Table of Young's modulus, mean nearest-neighbour distance and elastic constant C11 for crystals of space group P4/mmm

The table below covers 9 crystals of space group P4/mmm. For each one it gives the Young's modulus, mean nearest-neighbour distance and elastic constant C11 as I computed them with MACE-MPA-0 in MACE.

| crystal | Young's modulus (GPa) | mean nearest-neighbour distance (Å) | C11 (GPa) |
|---|---|---|---|
| YPbPTe | 65.70 | 3.0689 | 87.0 |
| Mg2NiAu | 83.25 | 2.7628 | 135.7 |
| YScP2 | 158.19 | 2.7539 | 178.5 |
| AlInNi2 | 127.86 | 2.6244 | 233.8 |
| ZrPbSeO2 | 118.17 | 2.4144 | 244.2 |
| ZrHfCN | 460.07 | 2.3045 | 537.7 |
| Ba2YNbO6 | 166.24 | 2.2504 | 242.5 |
| RbRu2BiO6 | 156.59 | 2.1396 | 206.2 |
| La2ScAlO6 | 257.93 | 2.0859 | 318.9 |

I see a tendency for a higher Young's modulus to come with a smaller mean nearest-neighbour distance, with a few entries that don't follow it. One case that doesn't fit is YScP2 compared with ZrPbSeO2. The Young's modulus of YScP2 is 158.19 GPa and that of ZrPbSeO2 is 118.17 GPa, but the mean nearest-neighbour distance of YScP2 (2.7539 Å) is larger than the 2.4144 Å of ZrPbSeO2.